### Chlorine-doped crystals that contain oxygen: substitution energy, density of states near the Fermi level and distance to the site's neighbours

Calculations with PBEsol in VASP 6.6.1 gave the substitution energy, density of states near the Fermi level and distance to the site's neighbours shown here. The set covers 9 chlorine-doped crystals that contain oxygen.

| crystal | crystal structure | defect | substitution energy (eV) | DOS within 0.4 eV of the Fermi level (states/eV per atom) | mean distance to neighbours (Å) |
|---|---|---|---|---|---|
| Zr3O | R-3c | Cl-doped, cell of 32 atoms | 4.5 | 0.65 | 2.4333 |
| LaTi2BiO6 | R32 | Cl-doped, cell of 30 atoms | 3.4 | 0.44 | 2.5046 |
| IrRuO4 | Cmmm | Cl-doped, −1.5% biaxial strain in the (100) plane, cell of 24 atoms | 3.0 | 0.51 | 2.1904 |
| PtIrO4 | Cmmm | Cl-doped, cell of 24 atoms | 3.0 | 0.55 | 2.1609 |
| RhIr3O8 | Cmmm | Cl-doped, cell of 24 atoms | 2.9 | 0.49 | 2.1998 |
| IrO2 | P4_2/mnm | Cl-doped, cell of 24 atoms | 2.9 | 0.48 | 2.1928 |
| TiIrO4 | Cmmm | Cl-doped, cell of 24 atoms | 2.0 | 0.34 | 2.3458 |
| InCu3O2 | R-3m | Cl-doped, cell of 24 atoms | 1.2 | 0.19 | 2.6887 |
| Al2CuS2O2 | Imma | Cl-doped, cell of 28 atoms | −0.7 | 0.26 | 2.5095 |

In most cases, where the distance to the site's neighbours is larger, the density of states near the Fermi level is lower. Compare Cl-doped Zr3O and Cl-doped IrO2. Cl-doped Zr3O has the larger distance to the site's neighbours, 2.4333 Å against 2.1928 Å. Its density of states near the Fermi level, 0.65 states/eV per atom, is still higher than the 0.48 states/eV per atom of Cl-doped IrO2. Among the 5 crystals that contain iridium, the mean distance to the site's neighbours is 2.2179 Å. Among the others it is 2.5340 Å. Each defect is neutral. Its energy counts atoms as exchanged with the pure elements.